We calculated the density, minimum direct gap and volume per atom of 14 crystals of four elements with AM05+U, using VASP. The results are given in the table. Mean atomic masses are taken from the formulas, not from the calculations.

\begin{tabular}{lrrrr}
\hline
crystal & density (g/cm³) & mean atomic mass (u) & minimum direct gap (eV) & volume per atom (Å³) \\
\hline
Sr2ZrTiO6 (Amm2) & 5.1 & 41.0 & 2.68 & 13.26 \\
ScGaCu2O4 (P-3m1) & 5.4 & 38.2 & 2.07 & 11.80 \\
ZrTiPb2O6 (Pmm2) & 7.9 & 64.9 & 2.59 & 13.65 \\
Ba2TiSnO6 (P4/mmm) & 6.6 & 53.7 & 2.28 & 13.57 \\
TiGe2SnO6 (P4/mmm) & 5.5 & 40.8 & 1.90 & 12.28 \\
Sr2TiSnO6 (P4/mmm) & 5.7 & 43.8 & 2.90 & 12.81 \\
Ca2TiSnO6 (P4/mmm) & 4.6 & 34.3 & 3.06 & 12.38 \\
BaTi2PbO6 (Pmm2) & 7.0 & 53.6 & 2.30 & 12.72 \\
Ca2ZrTiO6 (P4/mmm) & 4.1 & 31.5 & 2.28 & 12.79 \\
Sr2ZrTiO6 (P4/mmm) & 5.2 & 41.0 & 2.42 & 13.20 \\
GaInCu2O4 (P-3m1) & 6.3 & 47.0 & 1.49 & 12.32 \\
GaCuSeS (Cc) & 5.1 & 61.1 & 1.17 & 19.98 \\
Zn2Hg2SeS3 (P3m1) & 6.4 & 88.4 & 0.40 & 22.84 \\
ZrTiPb2O6 (P4/mmm) & 8.1 & 64.9 & 2.03 & 13.26 \\
\hline
\end{tabular}

The largest volume per atom in the table is that of Zn2Hg2SeS3, 22.84 Å³. The smallest is that of ScGaCu2O4, 11.80 Å³. The volume per atom tends to be larger in crystals whose mean atomic mass is higher. The tendency does not hold for BaTi2PbO6 and Sr2ZrTiO6 (Amm2). Although the mean atomic mass of BaTi2PbO6 is higher (53.6 u against 41.0 u), its volume per atom is smaller (12.72 Å³ against 13.26 Å³).